### Point defects in crystals that contain cobalt compared by change in volume per atom and distance to the site's neighbours

The 15 point defects in crystals that contain cobalt in this table are compared by change in volume per atom and distance to the site's neighbours. The calculations used PBEsol and were run in VASP.

| crystal | crystal structure | defect | change in volume (%) | mean distance to neighbours (Å) |
|---|---|---|---|---|
| CoNiPt | P4/nmm | 25% Pd | -0.5 | 2.62 |
| NbCoPb | half-Heusler | W-doped, cell of 24 atoms | -0.4 | 2.54 |
| NbCo2 | R-3m | 6.25% Ni, +0.5% biaxial strain in the (111) plane | 0.1 | 2.36 |
| ZrCoH3 | Cmcm | 12.5% Ni | 0.2 | 1.73 |
| Al3Co | Cu3Au type | 11.1% Ni | 0.3 | 2.68 |
| CoNi | P4/mmm | 6.25% Fe | 0.4 | 2.46 |
| Co7Ag3Rh2 | P3m1 | 4.76% Al | 0.5 | 2.65 |
| TiCo2NiSi2 | Pmc2_1 | 12.5% Al | 0.6 | 2.57 |
| CoSi | P2_13 | Ga-doped, cell of 32 atoms | 0.8 | 2.55 |
| TiBeCo2 | Heusler | 25% W | 1.4 | 2.40 |
| Fe9Co7 | Pm-3m | 11.1% Ru | 2.2 | 2.48 |
| Mg2ZnCoO4 | Pmm2 | In-doped, cell of 32 atoms | 3.2 | 2.16 |
| MnCoSn2 | Heusler | 12.5% Pb | 3.5 | 2.88 |
| CoNi2Cu3 | P3m1 | 25% Ga | 3.8 | 2.57 |
| LaCo2Ge2 | I4/mmm | 25% Bi | 8.0 | 2.56 |

Sorted by change in volume per atom, the crystals show no systematic order in distance to the site's neighbours. Of the crystals listed, MnCoSn2 with 12.5% Pb has the largest distance to the site's neighbours, 2.88 Å, and ZrCoH3 with 12.5% Ni has the smallest, 1.73 Å.